## Mean nearest-neighbour distance and surface energy of films that contain copper

For 12 films that contain copper, the mean nearest-neighbour distance and surface energy were calculated with MACE-MPA-0 using MACE and are given below.

```
crystal,crystal structure,film,mean nearest-neighbour distance (Å),surface energy (J/m²)
AlCu(11-20),R-3m,8.2 Å,2.557,1.078
CaAlCuSb2(11-20),P3m1,8.8 Å,2.720,0.458
CuInS2(110),I-42d,7.8 Å,2.322,0.414
ZnCuS2(010),Pmc2_1,6.5 Å,2.264,0.374
CrCuS2(11-20),R3m,7.0 Å,2.240,0.512
LiCuSn2(11-20),P-3m1,6.4 Å,2.628,0.570
NiCuAgSn(010),P2_1/m,6.5 Å,2.621,0.840
AlNiCu2(11-20),R-3m,6.5 Å,2.474,1.389
CuAuSn8(010),C222,11.7 Å,2.791,0.323
CaCu2Si2(100),I4/mmm,4.1 Å,2.475,1.080
TiCu2Mo(100),Pmn2_1,4.4 Å,2.516,1.525
Co3Cu2(001),Immm,19.0 Å,2.462,1.589
```

The mean nearest-neighbour distance ranges from 2.240 Å for CrCuS2(11-20) to 2.791 Å for CuAuSn8(010). The mean nearest-neighbour distance and the surface energy vary largely independently of each other in the table. Although the mean nearest-neighbour distance is almost equal for CaCu2Si2(100) (2.475 Å) and Co3Cu2(001) (2.462 Å), the surface energy differs markedly, being 1.080 J/m² and 1.589 J/m² respectively.